Crystals of space group P-62m: density of states near the Fermi level and formation energy

The table lists density of states near the Fermi level and formation energy for 10 crystals of space group P-62m, calculated with PBE in Quantum ESPRESSO.

```
crystal      DOS within 0.2 eV of the Fermi level (states/eV per atom)  formation energy (eV/atom)
Co3W3Si2Ge                                                        0.97                      -0.194
CrCoAs                                                            0.96                      -0.125
CrFeAs                                                            0.96                      -0.061
CoMoGe                                                            0.88                      -0.094
PdMoGe                                                            0.87                      -0.104
LaAlNi                                                            0.76                      -0.505
YAlPd                                                             0.73                      -0.870
NbReSi                                                            0.70                      -0.509
Hf3Co3Si2Ge                                                       0.64                      -0.727
TiPdGe                                                            0.50                      -0.681
```

The formation energy ranges from -0.870 eV/atom for YAlPd to -0.061 eV/atom for CrFeAs. On the whole, the formation energy is higher for crystals whose density of states near the Fermi level is higher.

The tendency fails for Co3W3Si2Ge compared with CoMoGe. Its density of states near the Fermi level is higher (0.97 states/eV per atom against 0.88 states/eV per atom), but its formation energy is lower (-0.194 eV/atom against -0.094 eV/atom). YAlPd is another exception: its density of states near the Fermi level is higher than that of TiPdGe (0.73 states/eV per atom against 0.50 states/eV per atom), yet its formation energy, -0.870 eV/atom, is lower than the -0.681 eV/atom of TiPdGe.